# Computed distance to the site's neighbours and change in volume per atom for point defects in crystals that contain nickel

Below are 7 point defects in crystals that contain nickel, each with its distance to the site's neighbours and change in volume per atom as calculated with PBEsol in Quantum ESPRESSO 7.5.

```
crystal   crystal structure                                                             defect  mean distance to neighbours (Å)  change in volume (%)
Al3NiRu2               Cmmm                                                             25% Fe                            2.690                 -2.18
CoNiPt               P4/nmm                                                             25% Pd                            2.618                 -0.41
ZrNiSn                I-4m2  Al-doped, −1% biaxial strain in the (001) plane, cell of 24 atoms                            2.576                 -0.20
NiCu              CsCl type                                                             25% Ge                            2.429                  2.15
NiO                    R-3m                                         Cl-doped, cell of 28 atoms                            2.239                  3.84
NiB                    Cmcm                                                             25% Cu                            2.184                  2.88
AlNiF5                 Immm                                         Ge-doped, cell of 28 atoms                            1.800                  3.51
```

The table shows a tendency for the distance to the site's neighbours to decrease as the change in volume per atom increases. Cl-doped NiO departs from this tendency: its change in volume per atom is larger than that of NiB with 25% Cu (3.84 % against 2.88 %), yet its distance to the site's neighbours is larger (2.239 Å against 2.184 Å). The distance to the site's neighbours ranges from 1.800 Å for Ge-doped AlNiF5 to 2.690 Å for Al3NiRu2 with 25% Fe.